**Computed transverse speed of sound, density of states near the Fermi level, formation energy and maximum zone-centre phonon frequency without LO shift, crystals of three elements**

The table lists the transverse speed of sound, density of states near the Fermi level, formation energy and maximum zone-centre phonon frequency without LO shift of 12 crystals of three elements, calculated with PBEsol in the unnamed plane-wave code.

```
crystal   structure  transverse speed of sound (km/s)  DOS within 0.2 eV of the Fermi level (states/eV per atom)  formation energy (eV/atom)  max. phonon at Γ, no LO shift (cm⁻¹)
Ta3AlC        Pm-3m                              1.16                                                       1.31                      -0.143                                713.82
TiTaW2         P4mm                              2.21                                                       1.13                      -0.019                                280.56
La3ScN        Pm-3m                              2.40                                                       1.07                      -0.526                                257.23
Ti3TaGe2       I4mm                              2.80                                                       0.74                      -0.583                                363.73
Ta3WMo2      P4/mmm                              2.30                                                       0.68                      -0.161                                231.89
ScZnCu         Cmcm                              2.66                                                       0.58                      -0.320                                238.19
Sc3GaO        Pm-3m                              4.04                                                       0.58                      -1.621                                531.86
ZrAl6W       P4/mmm                              4.03                                                       0.37                      -0.308                                366.95
MgSn2Bi2       R-3m                              1.58                                                       0.36                      -0.038                                156.03
AlCuW          Imma                              3.40                                                       0.32                      -0.102                                560.49
GePb2C        P-4m2                              1.25                                                       0.32                       1.027                                429.51
ZrHf3N4        Pmmm                              3.70                                                       0.30                      -1.892                                542.73
```

At 1.027 eV/atom, the formation energy of GePb2C is the highest. At -1.892 eV/atom, that of ZrHf3N4 is the lowest. Where the formation energy is higher, the transverse speed of sound tends to be lower. Compare TiTaW2 and Ta3AlC: TiTaW2 has the higher formation energy (-0.019 eV/atom, -0.143 eV/atom), but the higher transverse speed of sound (2.21 km/s, 1.16 km/s).